The longitudinal speed of sound, volume per atom, Poisson's ratio and bulk modulus of 9 crystals of space group P-43m that contain phosphorus have been calculated with PET-MAD-S 1.6, using UPET. The results are collected in the following table.

| crystal | longitudinal speed of sound (km/s) | volume per atom (Å³) | Poisson's ratio | bulk modulus (GPa) |
|---|---|---|---|---|
| Ga3BP4 | 6.75 | 17.77 | 0.2181 | 95 |
| AlGa3P4 | 6.25 | 20.31 | 0.2431 | 79 |
| Al4AsP3 | 7.09 | 21.09 | 0.2528 | 76 |
| Ga4SbP3 | 5.25 | 22.23 | 0.2393 | 69 |
| Al4SbP3 | 6.44 | 22.59 | 0.2517 | 68 |
| In4AsP3 | 4.50 | 26.38 | 0.3034 | 62 |
| In4As3P | 4.13 | 27.72 | 0.3091 | 58 |
| Y4P2Se3 | 3.84 | 32.01 | 0.4399 | 48 |
| In4Sb3P | 3.71 | 32.45 | 0.3032 | 47 |

The Poisson's ratio ranges from 0.2181 for Ga3BP4 to 0.4399 for Y4P2Se3. Where the Poisson's ratio is higher, the volume per atom is mostly larger too. One exception is given by In4As3P, whose Poisson's ratio (0.3091) is higher than that of In4Sb3P (0.3032) while its volume per atom (27.72 Å³) is smaller than that of In4Sb3P (32.45 Å³). For the 3 entries that contain gallium, the mean Poisson's ratio comes to 0.2335. The other entries give a mean of 0.3100.